# Results for point defects in crystals that contain germanium: maximum shift of a host atom, outward shift of the neighbours and defect formation energy

For 12 point defects in crystals that contain germanium, the maximum shift of a host atom, outward shift of the neighbours and defect formation energy were calculated with PET-OMat-S, using UPET. The values are collected below.

| crystal | crystal structure | defect | max. shift of a host atom (Å) | mean outward shift of neighbours (Å) | defect formation energy (eV) |
|---|---|---|---|---|---|
| Si3Ge2 | Imm2 | Si vacancy (next to 1 Ge and 3 Si), cell of 29 atoms | 2.2 | −0.6 | 2.55 |
| Si6Ge5Sn | P3m1 | Si vacancy (site 4 of 6), cell of 35 atoms | 1.9 | −0.5 | 2.92 |
| Ge4SnC | P3m1 | C vacancy, cell of 23 atoms | 1.4 | −1.4 | −2.37 |
| Pt2Ge | P-62m | Pt vacancy (10-fold site), cell of 26 atoms | 0.4 | −0.1 | −0.18 |
| K3AuGe4 | Pmmn | Au vacancy, cell of 31 atoms | 0.3 | 0.0 | 1.16 |
| Si7Ge | R3m | Si vacancy (site 3 of 7), cell of 31 atoms | 0.3 | −0.1 | 2.62 |
| Si2Ge | I-4m2 | Si vacancy (next to 4 Ge), cell of 29 atoms | 0.3 | −0.2 | 2.72 |
| Ge3TeSeS | Cm | Te-on-S antisite, −1.5% biaxial strain in the (11-20) plane, cell of 24 atoms | 0.2 | 0.2 | 0.40 |
| Pd5GeSn | P4/mmm | Sn-on-Pd antisite (12-fold site), cell of 28 atoms | 0.2 | 0.0 | 1.37 |
| Ni2SiGe | P2_1/m | Ni vacancy (site 1 of 2), cell of 31 atoms | 0.1 | 0.0 | 1.62 |
| Ge3Sn | P3m1 | Ge-on-Sn antisite (site 2 of 2), cell of 32 atoms | 0.1 | −0.1 | −0.14 |
| Si3GeSnC3 | Cm | Si-on-Ge antisite, cell of 32 atoms | 0.0 | 0.0 | −0.20 |

Of the crystals in the table, the Si vacancy in Si3Ge2 has the largest maximum shift of a host atom, 2.2 Å, and the Si-on-Ge antisite in Si3GeSnC3 the smallest, 0.0 Å. In most cases a crystal whose maximum shift of a host atom is larger than another's has an outward shift of the neighbours that is smaller. This does not hold for the Au vacancy in K3AuGe4 against the Ge-on-Sn antisite in Ge3Sn. With 0.3 Å its maximum shift of a host atom is larger than the 0.1 Å of the Ge-on-Sn antisite in Ge3Sn, but its outward shift of the neighbours is larger: 0.0 Å compared with −0.1 Å.

The defects are neutral, and their energies are for atoms exchanged with the pure elements.